# Crystals that contain aluminium: calculated mean nearest-neighbour distance and formation energy

For 11 crystals that contain aluminium, the mean nearest-neighbour distance and formation energy were calculated with r2SCAN. The program used was VASP. The table below shows the results.

```json
[
  {"crystal": "AlP (wurtzite)", "mean nearest-neighbour distance (Å)": 2.367, "formation energy (eV/atom)": -0.74},
  {"crystal": "Al4CdAs4S (R3m)", "mean nearest-neighbour distance (Å)": 2.432, "formation energy (eV/atom)": -0.68},
  {"crystal": "Al2CuPt (P4mm)", "mean nearest-neighbour distance (Å)": 2.579, "formation energy (eV/atom)": -0.39},
  {"crystal": "Al2GaN3 (I-4m2)", "mean nearest-neighbour distance (Å)": 1.900, "formation energy (eV/atom)": -1.33},
  {"crystal": "Al4GaSb2AsP2 (C2)", "mean nearest-neighbour distance (Å)": 2.466, "formation energy (eV/atom)": -0.43},
  {"crystal": "AlAuSe2 (R3m)", "mean nearest-neighbour distance (Å)": 2.438, "formation energy (eV/atom)": -0.43},
  {"crystal": "Al3Sb2As (Cc)", "mean nearest-neighbour distance (Å)": 2.539, "formation energy (eV/atom)": -0.36},
  {"crystal": "AlSb (Cmcm)", "mean nearest-neighbour distance (Å)": 2.744, "formation energy (eV/atom)": 0.01},
  {"crystal": "TaNbAl12Mo2 (Pmmm)", "mean nearest-neighbour distance (Å)": 2.684, "formation energy (eV/atom)": -0.37},
  {"crystal": "Sc6AlIn3N10 (Amm2)", "mean nearest-neighbour distance (Å)": 2.196, "formation energy (eV/atom)": -1.38},
  {"crystal": "NbAl (Cmme)", "mean nearest-neighbour distance (Å)": 2.733, "formation energy (eV/atom)": -0.14}
]
```

The table shows a tendency for the mean nearest-neighbour distance to increase with the formation energy. Some crystals do not fit this tendency. Compare Al2GaN3 and Sc6AlIn3N10. Al2GaN3 has the higher formation energy, -1.33 eV/atom against -1.38 eV/atom. Its mean nearest-neighbour distance, however, is smaller: 1.900 Å against 2.196 Å. The mean formation energy is -0.26 eV/atom for the 3 crystals that contain antimony and -0.68 eV/atom for the crystals that do not.